The lattice parameter c and mean nearest-neighbour distance of 7 crystals of space group I-42m were calculated with PBEsol+D3(BJ). The program was SIESTA. The results are in the table.

```
crystal,c (Å),mean nearest-neighbour distance (Å)
Li2CdSnS4,10.960,2.38
Ga3AlN4,8.915,1.91
Ga3AlAs4,11.298,2.44
GaAgHg2Te4,12.524,2.68
CdAu2SnS4,11.419,2.46
AlGa3P4,10.861,2.35
CdCu2SnS4,10.722,2.31
```

The mean nearest-neighbour distance ranges from 1.91 Å for Ga3AlN4 to 2.68 Å for GaAgHg2Te4. The order by lattice parameter c and the order by mean nearest-neighbour distance are the same. This holds for every crystal in the table.